# Table of mean nearest-neighbour distance and density for crystals that contain copper

The values in the following table are the mean nearest-neighbour distance and density of 8 crystals that contain copper. I obtained them from r2SCAN calculations carried out in VASP. I did not calculate the mean atomic mass: it follows from the formula alone.

```
crystal,structure,mean nearest-neighbour distance (Å),mean atomic mass (u),density (g/cm³)
NiCuAgBi,F-43m,2.794,109.8,10.859
Ni2Cu3Pd4Sn3,P3m1,2.584,90.8,10.208
Cu2AgSn,Pmm2,2.738,88.4,9.333
Cu5Mo,R-3c,2.553,68.9,9.274
Cu5AgSn2,Pmm2,2.648,82.9,9.212
AlCu2Ag,Heusler,2.609,65.5,7.954
In5CuAgSn,P4mm,2.992,108.0,7.888
Cu3AsSe4,Amm2,2.388,72.7,5.567
```

I find the largest mean nearest-neighbour distance for In5CuAgSn and the smallest for Cu3AsSe4, at 2.992 Å and 2.388 Å respectively. Where one crystal has a larger mean nearest-neighbour distance than another, its mean atomic mass is usually higher too. The tendency does not hold for Cu5AgSn2 and Ni2Cu3Pd4Sn3: with 2.648 Å the mean nearest-neighbour distance of Cu5AgSn2 is larger than the 2.584 Å of Ni2Cu3Pd4Sn3, while the mean atomic mass of Cu5AgSn2, 82.9 u, is lower than that of Ni2Cu3Pd4Sn3, 90.8 u.